The 10 germanium interstitials below are listed with their maximum gap near the Fermi level, maximum shift of a host atom and defect formation energy, computed by PBEsol in the unnamed code.

| crystal | crystal structure | defect | max. gap near the Fermi level (eV) | max. shift of a host atom (Å) | defect formation energy (eV) |
|---|---|---|---|---|---|
| BeCu2GeTe4 | I-4 | Ge interstitial, cell of 41 atoms | 0.4 | 1.949 | 1.4 |
| Al2Ga2GeO8 | C2/m | Ge interstitial, cell of 27 atoms | 1.0 | 1.931 | 4.5 |
| Ge2SnO6 | C2 | Ge interstitial, cell of 37 atoms | 1.7 | 1.482 | 1.2 |
| ScInSiGeO7 | P1 | Ge interstitial, cell of 34 atoms | 1.9 | 1.397 | 3.6 |
| MgGeN2 | Pna2_1 | Ge interstitial, cell of 33 atoms | 0.7 | 1.158 | 6.8 |
| Mg2TiGeO6 | R3 | Ge interstitial, cell of 41 atoms | 1.7 | 0.623 | 5.1 |
| SiGe5N8 | Pm | Ge interstitial, cell of 29 atoms | 1.6 | 0.458 | 4.4 |
| Si2GeN4 | P1 | Ge interstitial, cell of 29 atoms | 2.0 | 0.291 | 4.3 |
| Si3Ge11 | Cm | Ge interstitial, cell of 43 atoms | 0.3 | 0.213 | 3.5 |
| Si9Ge | Cm | Ge interstitial, cell of 31 atoms | 0.4 | 0.199 | 3.4 |

Of the crystals listed, the Ge interstitial in BeCu2GeTe4 has the largest maximum shift of a host atom (1.949 Å) and the Ge interstitial in Si9Ge the smallest (0.199 Å). The data show no systematic dependence of maximum gap near the Fermi level on maximum shift of a host atom.

Defects: neutral. Reference for exchanged atoms: the pure elements.